Table contents: volume per atom and band gap of 17 crystals that contain oxygen, from PBEsol calculations performed with VASP 6.6.1.

| crystal | volume per atom (Å³) | band gap (eV) |
|---|---|---|
| KBrO4 (I4_1/a) | 16.478 | 3.123 |
| Ba2BeO3 (Cmce) | 15.207 | 2.903 |
| Ba4Zr3TiO12 (Im-3m) | 14.186 | 2.567 |
| HfPbO3 (I4/mcm) | 13.652 | 2.120 |
| SnSiO4 (I4_1/a) | 9.778 | 2.071 |
| Sr3HfSn2O9 (P4/mmm) | 13.532 | 1.964 |
| TiGe3O6 (P4/mmm) | 10.885 | 1.833 |
| Sr2ScNbO6 (Amm2) | 13.255 | 1.579 |
| MgZn3O4 (Pc) | 11.856 | 1.275 |
| HfGeSn2O8 (Pmmm) | 11.627 | 1.230 |
| KBiO2 (P4mm) | 17.461 | 0.855 |
| VMnPb3O8 (R3m) | 14.103 | 0.797 |
| SrBiO3 (P2_1/c) | 15.401 | 0.381 |
| Li4TaRh3O8 (R-3m) | 9.629 | 0.000 |
| CuSO4 (Cmcm) | 10.953 | 0.000 |
| CdPbO3 (R32) | 14.020 | 0.000 |
| TaAsO (P2_1/c) | 15.216 | 0.000 |

Volume per atom varies independently of band gap across the listed crystals, as far as the table shows. Among the listed crystals, volume per atom is largest for KBiO2 (17.461 Å³) and smallest for Li4TaRh3O8 (9.629 Å³). For the subset of 3 crystals that contain tin, the mean volume per atom is 11.646 Å³. For the remaining crystals it is 13.736 Å³.

Calculations with PBEsol tend to give band gaps smaller than experiment.